## Computed defect formation energy, maximum shift of a host atom and outward shift of the neighbours of point defects in crystals that contain boron

Below are the defect formation energy, maximum shift of a host atom and outward shift of the neighbours of 8 point defects in crystals that contain boron. All values come from SevenNet-l3i5 calculations run in SevenNet.

| crystal | crystal structure | defect | defect formation energy (eV) | max. shift of a host atom (Å) | mean outward shift of neighbours (Å) |
|---|---|---|---|---|---|
| LuYB4C4 | P4/m | Y-on-Lu antisite, cell of 40 atoms | −0.1 | 0.025 | 0.019 |
| AlB2AsP2 | Cm | Al vacancy, +3% biaxial strain in the (10-10) plane, cell of 23 atoms | 0.0 | 0.372 | −0.200 |
| BP | wurtzite | P-on-B antisite, cell of 36 atoms | 0.1 | 0.197 | 0.195 |
| NaMgBO3 | C2/c | Mg-on-Na antisite, cell of 36 atoms | 0.6 | 0.461 | −0.145 |
| Zr2HfMoB8 | Pmmm | B vacancy (site 1 of 2), cell of 23 atoms | 1.5 | 0.081 | 0.070 |
| B4C | R-3m | B vacancy (next to 6 B), cell of 59 atoms | 2.9 | 0.159 | 0.030 |
| B6PN5 | R3 | P-on-B antisite (site 1 of 4), cell of 48 atoms | 4.5 | 0.125 | 0.101 |
| BSb | zinc blende | Sb vacancy, cell of 31 atoms | 4.9 | 0.253 | 0.253 |

Sorting by outward shift of the neighbours does not produce any recognizable order in the maximum shift of a host atom. Across the table, the Mg-on-Na antisite in NaMgBO3 is at the top end of the maximum shift of a host atom range with 0.461 Å, and the Y-on-Lu antisite in LuYB4C4 is at the bottom end with 0.025 Å. The defects are neutral, and their energies are for atoms exchanged with the pure elements.